## Computed volume per atom, density and band gap of crystals of two elements

The table covers 14 crystals of two elements. Their volume per atom, density and band gap were not measured but calculated, using r2SCAN+D3(BJ) as implemented in VASP. No calculation was needed for the mean atomic mass, which followed from the formula.

| crystal | structure | volume per atom (Å³) | mean atomic mass (u) | density (g/cm³) | band gap (eV) |
|---|---|---|---|---|---|
| NbTe2 | C2/m | 26.31 | 116 | 7.324 | 0.0 |
| GeP | R3m | 21.66 | 52 | 3.971 | 0.0 |
| HgS | P3_121 | 21.05 | 116 | 9.177 | 0.0 |
| VTe2 | CdI2 type | 25.61 | 102 | 6.617 | 0.0 |
| In3Se4 | C2/m | 25.25 | 94 | 6.204 | 0.0 |
| LaO | rock salt | 16.82 | 77 | 7.647 | 0.0 |
| SiGe7 | Amm2 | 22.24 | 67 | 5.008 | 0.5 |
| CdSe | P6_3/mmc | 27.10 | 96 | 5.862 | 0.7 |
| AlSe | P6_3/mmc | 24.90 | 53 | 3.533 | 1.4 |
| BaS2 | I4/mmm | 27.96 | 67 | 3.989 | 1.6 |
| TiCl4 | P2/c | 24.48 | 38 | 2.573 | 2.7 |
| ZnS | wurtzite | 19.29 | 49 | 4.195 | 2.9 |
| ZnBr2 | R-3m | 24.94 | 75 | 4.998 | 3.7 |
| ZrO2 | R-3m | 12.56 | 41 | 5.432 | 4.3 |

In most pairs of crystals, the one with the higher mean atomic mass had the smaller band gap. An example that did not follow was CdSe against GeP. The mean atomic mass was 96 u for CdSe and 52 u for GeP, yet the band gap of CdSe (0.7 eV) was larger than that of GeP (0.0 eV).